**Crystals that contain oxygen: formation energy, minimum direct gap and density**

We ran PBEsol calculations in the unnamed code for 19 crystals that contain oxygen, and the table gives their formation energy, minimum direct gap and density.

| crystal | structure | formation energy (eV/atom) | minimum direct gap (eV) | density (g/cm³) |
|---|---|---|---|---|
| ZrTiO4 | P-4m2 | -3.2032 | 2.450 | 5.41 |
| SiGeO4 | P-6m2 | -2.1768 | 4.131 | 2.41 |
| SrSnO3 | P6_3/mmc | -1.9968 | 2.154 | 5.67 |
| GeO2 | P4_12_12 | -1.6528 | 3.376 | 3.89 |
| AlGaO3 | Cm | -2.4870 | 3.266 | 4.81 |
| ZrTiO4 | P2_1/c | -3.2613 | 2.184 | 4.90 |
| MgZn4O5 | C2/m | -1.6422 | 1.693 | 6.31 |
| MgSc2HfO6 | P-3m1 | -3.2208 | 3.443 | 5.36 |
| Zr2TiO6 | C222 | -3.1033 | 4.290 | 2.60 |
| WGeO5 | I4mm | -1.7680 | 2.268 | 4.95 |
| ZrO2 | I4_1/amd | -3.4723 | 4.111 | 4.81 |
| MoTe3O12 | P4/m | -1.0699 | 0.864 | 5.37 |
| YVO4 | I4_1/a | -3.0712 | 2.774 | 4.86 |
| BaZr2PbO6 | Fm-3m | -2.9317 | 3.051 | 7.18 |
| Rb2CuAuO2 | C2/m | -0.8797 | 1.174 | 5.10 |
| ZrSiN2O | Cc | -1.8541 | 3.369 | 3.54 |
| HfMoO5 | C2/m | -2.5847 | 1.934 | 5.98 |
| KSbO3 | R-3 | -1.6690 | 3.061 | 4.49 |
| SrCaTi2O6 | Amm2 | -3.2245 | 2.466 | 4.55 |

Crystals with a higher density mostly have a smaller minimum direct gap. MgSc2HfO6 and SrCaTi2O6 go against this. The density is 5.36 g/cm³ for MgSc2HfO6 and 4.55 g/cm³ for SrCaTi2O6, while the minimum direct gap is 3.443 eV for MgSc2HfO6 and 2.466 eV for SrCaTi2O6, so MgSc2HfO6 has the larger minimum direct gap despite its higher density. Another case that does not fit is BaZr2PbO6 compared with Rb2CuAuO2. With 7.18 g/cm³, BaZr2PbO6 has a higher density than Rb2CuAuO2 with 5.10 g/cm³, and still the minimum direct gap of BaZr2PbO6 (3.051 eV) is larger than that of Rb2CuAuO2 (1.174 eV). Zr2TiO6 tops the table in minimum direct gap with 4.290 eV, while MoTe3O12 comes last with 0.864 eV. The density hardly differs between MgSc2HfO6 and MoTe3O12, at 5.36 g/cm³ and 5.37 g/cm³, while the minimum direct gap is 3.443 eV for MgSc2HfO6 and 0.864 eV for MoTe3O12.

Keep in mind that these calculations say nothing about whether every crystal here can actually be made. Some exist only on paper.